Calculated change in volume per atom and distance to the site's neighbours of point defects in crystals that contain germanium

You'll find 16 point defects in crystals that contain germanium listed below together with their change in volume per atom and distance to the site's neighbours, each calculated with PET-OMat-S using UPET.

| crystal | crystal structure | defect | change in volume (%) | mean distance to neighbours (Å) |
|---|---|---|---|---|
| SiGe2 | Cmcm | B-doped, cell of 24 atoms | -3.65 | 2.14 |
| Si7Ge8Sn | Cm | B-doped, cell of 32 atoms | -2.70 | 2.15 |
| Si3Ge3N8 | P-6 | B-doped, cell of 28 atoms | -2.46 | 1.63 |
| Si9GeSnC | Cm | 3.7% Co | -0.33 | 2.18 |
| MgGeP2 | I-42d | 6.25% Ag | -0.18 | 2.50 |
| MnGaGe | P4/nmm | As-doped, cell of 24 atoms | 0.26 | 2.66 |
| Ag2HgGeTe3S | Cm | Se-doped, cell of 32 atoms | 0.29 | 2.57 |
| Si11Ge3 | R3m | Ga-doped, cell of 42 atoms | 0.56 | 2.41 |
| SiGeS4 | I-4 | Ga-doped, cell of 30 atoms | 1.51 | 2.29 |
| Ca3GeO | Imma | Bi-doped, cell of 30 atoms | 1.61 | 3.44 |
| HfGeO4 | I4_1/a | Sb-doped, cell of 24 atoms | 1.85 | 2.27 |
| Si5Ge3 | Pm | 20% As | 3.11 | 2.50 |
| Ge3PbO8 | Immm | Sb-doped, cell of 24 atoms | 3.92 | 2.02 |
| Ge | Ia-3 | 6.25% Sb | 4.17 | 2.73 |
| CaGe2O5 | P-1 | In-doped, cell of 32 atoms | 4.60 | 2.15 |
| Ge3N4 | I-43d | Bi-doped, cell of 28 atoms | 4.71 | 2.19 |

The distance to the site's neighbours ranges from 1.63 Å for B-doped Si3Ge3N8 up to 3.44 Å for Bi-doped Ca3GeO. As far as this table goes, knowing the change in volume per atom of a crystal tells you little about its distance to the site's neighbours.